### Calculated minimum direct gaps for crystals that contain aluminium

The table lists minimum direct gaps for 12 crystals that contain aluminium, calculated at the PBEsol+D3 level with GPAW 26.7.0. Before these calculations, all structures had been relaxed with PBE+D3(BJ). Mean atomic masses are taken from the formulas, not from the calculations.

\begin{tabular}{lrr}
\hline
crystal & minimum direct gap (eV) & mean atomic mass (u) \\
\hline
AlHO2 (Pmmn) & 4.97 & 15.0 \\
AlHO2 (Pnnm) & 5.96 & 15.0 \\
AlHO2 (Pnma) & 5.71 & 15.0 \\
AlHO2 (Pmn2\_1) & 5.78 & 15.0 \\
AlBN2 (P-3m1) & 2.14 & 16.5 \\
AlB3P2N2 (Cm) & 1.82 & 18.7 \\
Al4PN3 (P-6m2) & 1.35 & 22.6 \\
Al2SeS (P-6m2) & 2.24 & 41.2 \\
Al2SeS (P3m1) & 2.28 & 41.2 \\
Al8Se5S3 (P3m1) & 2.14 & 44.2 \\
Al4Se3S (P3m1) & 2.08 & 47.1 \\
Al4Te2SeS (P3m1) & 1.22 & 59.3 \\
\hline
\end{tabular}

Crystals with a higher mean atomic mass mostly have a smaller minimum direct gap, though not without exception. Compare Al8Se5S3 with Al4PN3: the mean atomic mass is 44.2 u against 22.6 u, while the minimum direct gap is 2.14 eV against 1.35 eV, so the minimum direct gap of Al8Se5S3 is larger despite its higher mean atomic mass. The minimum direct gaps span 1.22 eV (Al4Te2SeS) to 5.96 eV (AlHO2 (Pnnm)).